In the table below, 12 oxygen vacancies are listed together with their maximum shift of a host atom and outward shift of the neighbours, which were calculated with PET-MAD-S 1.6 using UPET 0.3.1.

```
crystal    crystal structure                                                                                        defect  max. shift of a host atom (Å)  mean outward shift of neighbours (Å)
IrMoO5                  Amm2  O vacancy (next to 1 Ir and 1 Mo), +1.2% biaxial strain in the (001) plane, cell of 27 atoms                           0.61                                 0.134
SnO                        –                                                            O vacancy, sheet, cell of 35 atoms                           0.33                                 0.003
MgO                rock salt                                                                   O vacancy, cell of 53 atoms                           0.02                                -0.021
HfGe2SnO8               Cmm2                                                     O vacancy (site 2 of 4), cell of 23 atoms                           0.65                                -0.030
AlInCu2O4               P2/m  O vacancy (next to 1 Al and 1 Cu), −0.8% biaxial strain in the (001) plane, cell of 31 atoms                           0.43                                -0.035
Sc2GaInO6                 R3                                                     O vacancy (site 1 of 2), cell of 39 atoms                           0.61                                -0.058
PtMoO4                  Cmmm                                           O vacancy (next to 1 Mo and 2 Pt), cell of 23 atoms                           0.25                                -0.059
RuO2                  rutile                                                                   O vacancy, cell of 23 atoms                           0.07                                -0.068
CuO                 P4_2/mmc                                                                   O vacancy, cell of 31 atoms                           0.13                                -0.125
IrO2                P4_2/mnm                                                                   O vacancy, cell of 23 atoms                           0.23                                -0.165
AgO                   I4_1/a                                                                   O vacancy, cell of 31 atoms                           0.34                                -0.206
HfNbW2O8                P2/m                                            O vacancy (next to 2 Nb and 1 W), cell of 23 atoms                           0.73                                -0.390
```

The O vacancy in IrMoO5 is found to have the largest outward shift of the neighbours in the table (0.134 Å), while the O vacancy in HfNbW2O8 has the smallest (-0.390 Å). Within this table, the outward shift of the neighbours gives no clear indication of the maximum shift of a host atom. For the O vacancy in Sc2GaInO6 and the O vacancy in PtMoO4, the outward shift of the neighbours is almost equal (-0.058 Å and -0.059 Å), while the maximum shift of a host atom is clearly not (0.61 Å and 0.25 Å).